# Change in volume per atom and distance to the site's neighbours of point defects in crystals that contain tin

The table below gives calculated values of the change in volume per atom and distance to the site's neighbours for 19 point defects in crystals that contain tin. All calculations used SevenNet-0 as implemented in SevenNet.

\begin{tabular}{lrrrr}
\hline
crystal & crystal structure & defect & change in volume (\%) & mean distance to neighbours (Å) \\
\hline
Cs2SnCl6 & Fm-3m & Ba-doped, cell of 36 atoms & -3.26 & 3.543 \\
Pt2Sn3 & P6\_3/mmc & 5.56\% Bi & 0.82 & 3.037 \\
BaSnO3 & cubic perovskite & Rb-doped, cell of 35 atoms & -0.05 & 3.035 \\
Y2Al3SiSn & Cm & In-doped, cell of 28 atoms & -0.18 & 2.960 \\
Cu5AgSn2 & Pmm2 & 12.5\% Cd & -0.27 & 2.843 \\
ZnSnSb2 & I-42d & 10\% Ag & 0.53 & 2.760 \\
GeSn4 & C2/m & As-doped, cell of 30 atoms & -0.71 & 2.754 \\
Ir5Sn7 & I4mm & Co-doped, cell of 36 atoms & -0.79 & 2.725 \\
SiGeSn2 & Pmm2 & 12.5\% As, +0.5\% biaxial strain in the (001) plane & -1.46 & 2.653 \\
Cu2ZnSnSe4 & I-4 & Sc-doped, cell of 40 atoms & -0.22 & 2.591 \\
Ge7Sn & I-42m & As-doped, cell of 32 atoms & -1.09 & 2.547 \\
Si3Ge3Sn4 & Imm2 & 12.5\% As & -1.58 & 2.538 \\
SnO2 & rutile & 3.12\% Se & 3.10 & 2.458 \\
SrSnF4 & R-3m & H-doped, cell of 24 atoms & 1.79 & 2.440 \\
Si3Sn & P3m1 & Ga-doped, cell of 36 atoms & -1.14 & 2.427 \\
Si6Ge5Sn & Cm & O-doped, cell of 24 atoms & -1.04 & 2.404 \\
Sc2ZnSnO6 & R3 & 16.7\% N & 2.99 & 2.229 \\
Si2Ge3Sn & I-4m2 & 16.7\% C & -11.36 & 1.960 \\
GeSnO4 & P2/c & Al-doped, cell of 24 atoms & 0.18 & 1.930 \\
\hline
\end{tabular}

Among the crystals listed, the largest distance to the site's neighbours is found for Ba-doped Cs2SnCl6, at 3.543 Å, while Al-doped GeSnO4 has the smallest, at 1.930 Å. In the present data, distance to the site's neighbours and change in volume per atom vary largely independently of each other. Separating the 7 crystals that contain germanium from the rest gives mean distances to the site's neighbours of 2.398 Å and 2.754 Å, respectively. Although their distances to the site's neighbours are almost equal, 1.960 Å for Si2Ge3Sn with 16.7% C and 1.930 Å for Al-doped GeSnO4, the changes in volume per atom differ markedly: -11.36 % against 0.18 %.